# Calculated volume per atom and density for crystals of space group Pm-3m

Take 9 crystals of space group Pm-3m. Their volume per atom and density were worked out with PBE in the unnamed plane-wave code, and that is what the table shows. Unlike the other columns, the mean atomic mass follows from the formula alone.

| crystal | mean atomic mass (u) | volume per atom (Å³) | density (g/cm³) |
|---|---|---|---|
| Ga3S2 | 54.7 | 25.5 | 3.6 |
| Ru | 101.1 | 15.9 | 10.6 |
| YRu3Si | 84.0 | 17.7 | 7.9 |
| V | 50.9 | 14.7 | 5.8 |
| Ga4AsN3 | 49.5 | 12.6 | 6.5 |
| Cd4Te | 115.4 | 39.4 | 4.9 |
| MgCd3O | 75.5 | 20.8 | 6.0 |
| CaH4 | 8.8 | 14.5 | 1.0 |
| Sr3BiN | 97.2 | 28.9 | 5.6 |

There is a tendency here: where the mean atomic mass is higher, the volume per atom is usually larger too. An exception is Ru: its mean atomic mass is higher than that of Ga3S2 (101.1 u against 54.7 u), yet its volume per atom is smaller (15.9 Å³ against 25.5 Å³).